# Crystals of space group Cm: Poisson's ratio, Young's modulus and bulk modulus

For 13 crystals of space group Cm, the Poisson's ratio, Young's modulus and bulk modulus were calculated at the PET-MAD-S 1.6 level using UPET. The results are collected in the following table.

```
crystal       Poisson's ratio  Young's modulus (GPa)  bulk modulus (GPa)
Mg2Cd3Te3Se2            0.344                   38.3                40.9
NbV3N5                  0.208                  279.5               159.8
VWN                     0.346                  266.2               287.5
Mg2Zn2H5F3              0.336                   71.7                73.0
Si2Ge2SnC               0.261                  131.9                92.1
TaV3B4                  0.164                  501.3               248.6
B8PN7                   0.133                  720.7               327.3
WMoBiP3                 0.231                  237.3               147.1
Mg10Al3In               0.273                   62.3                45.7
Zn6Te5Se                0.284                   62.9                48.7
Zn4CdSeS4               0.318                   74.9                68.6
NaLiSi4N6               0.216                  296.4               173.9
Mg10AlIn3               0.273                   58.9                43.2
```

At one end of the Poisson's ratio range stands VWN with 0.346. At the other end stands B8PN7 with 0.133. As a rule, though not without exception, a crystal with a higher Poisson's ratio has a lower Young's modulus. Compare VWN and Mg10Al3In: the Poisson's ratio is 0.346 for VWN and 0.273 for Mg10Al3In, so VWN has the higher Poisson's ratio. Its Young's modulus, however, is higher: 266.2 GPa against 62.3 GPa. For the 3 entries that contain selenium, the Poisson's ratio averages 0.315. For all other entries it averages 0.244.